# Crystals that contain oxygen and their calculated band gaps

We computed the band gaps of 15 crystals that contain oxygen with r2SCAN in the unnamed code. The values are listed below. The geometries entering these calculations come from a prior relaxation with rVV10. The column with the mean atomic mass contains no calculated values. These follow from the formula of each crystal. Whether all of these crystals can be made is not something these calculations show, and some exist only on paper.

<table>
<tr><th>crystal</th><th>band gap (eV)</th><th>mean atomic mass (u)</th></tr>
<tr><td>WMoO6 (P2_1/m)</td><td>1.636</td><td>47</td></tr>
<tr><td>TiCrBr2O2 (Pmm2)</td><td>0.000</td><td>49</td></tr>
<tr><td>CuSnO2 (P4/nmm)</td><td>0.000</td><td>54</td></tr>
<tr><td>Ga2Ge2O5 (P-3m1)</td><td>0.933</td><td>41</td></tr>
<tr><td>Ti2PbBiO6 (R3)</td><td>0.000</td><td>61</td></tr>
<tr><td>Cd3CuSn2O6 (P4mm)</td><td>0.000</td><td>61</td></tr>
<tr><td>ZnSnO2 (P4/nmm)</td><td>1.575</td><td>54</td></tr>
<tr><td>CuGeO2 (P4/nmm)</td><td>0.000</td><td>42</td></tr>
<tr><td>Pb4S3O (Pm)</td><td>0.407</td><td>118</td></tr>
<tr><td>MoO3 (P2_1/c)</td><td>1.994</td><td>36</td></tr>
<tr><td>SnO (Cmce)</td><td>1.688</td><td>67</td></tr>
<tr><td>CdSn5O6 (Cmm2)</td><td>0.226</td><td>67</td></tr>
<tr><td>PbO (Pbcm)</td><td>2.306</td><td>112</td></tr>
<tr><td>MoTeO6 (P2_1/m)</td><td>0.000</td><td>40</td></tr>
<tr><td>ZnHgSn2O4 (P4/nmm)</td><td>0.000</td><td>71</td></tr>
</table>

The mean band gap is 0.000 eV for the 3 crystals that contain copper and 0.897 eV for all other entries. No clear trend links the mean atomic mass to the band gap in this table.